### Table: minimum direct gap, ionisation energy and electron affinity of films that contain sulfur

The table lists minimum direct gap, ionisation energy and electron affinity for 13 films that contain sulfur. All values were calculated with HSE06@PBE in GPAW. These calculations start from structures relaxed with PBEsol.

| crystal | crystal structure | film | minimum direct gap (eV) | ionisation energy (eV) | electron affinity (eV) |
|---|---|---|---|---|---|
| SnS2(110) | I-42d | 12.2 Å | 2.582 | 7.2 | 4.66 |
| Ge5Te3S2(010) | Cm | 6.0 Å | 0.950 | 4.9 | 4.02 |
| MgS(001) | rock salt | 7.8 Å | 4.313 | 6.2 | 2.36 |
| SrS(001) | rock salt | 12.0 Å | 3.543 | 5.3 | 1.71 |
| ZnS(110) | zinc blende | 3.8 Å | 3.995 | 6.9 | 2.92 |
| CdS2(001) | Pa-3 | 9.4 Å | 2.420 | 5.5 | 3.47 |
| NaYSO(11-20) | P3m1 | 4.2 Å | 3.960 | 5.7 | 1.95 |
| LaSO(110) | Cmce | 5.4 Å | 3.253 | 4.6 | 1.38 |
| MgCdSeS(11-20) | – | 8 Å, Se at the surface | 2.962 | 6.6 | 3.63 |
| YNbSN2(11-20) | P-6m2 | 5.5 Å | 2.111 | 6.0 | 3.87 |
| In2S3(0001) | R-3c | 8.8 Å | 2.720 | 7.5 | 4.78 |
| BaZrS3(11-20) | P3m1 | 6.7 Å | 2.968 | 6.0 | 3.13 |
| Na2SO4(001) | Fddd | 15.4 Å | 6.668 | 8.4 | 1.72 |

- The largest minimum direct gap in the table belongs to Na2SO4(001). The smallest belongs to Ge5Te3S2(010).
- Compare electron affinity and minimum direct gap. In most cases, the crystal with the larger electron affinity has the smaller minimum direct gap.
- Compare MgS(001) with LaSO(110). MgS(001) has the larger electron affinity: 2.36 eV against 1.38 eV. Its minimum direct gap is larger, though: 4.313 eV against 3.253 eV.
- Compare SrS(001) and Na2SO4(001). The electron affinity is almost equal (1.71 eV, 1.72 eV). The minimum direct gap is not (3.543 eV, 6.668 eV).
- The mean minimum direct gap is 4.627 eV for the 3 crystals that contain oxygen, and 2.856 eV for the others.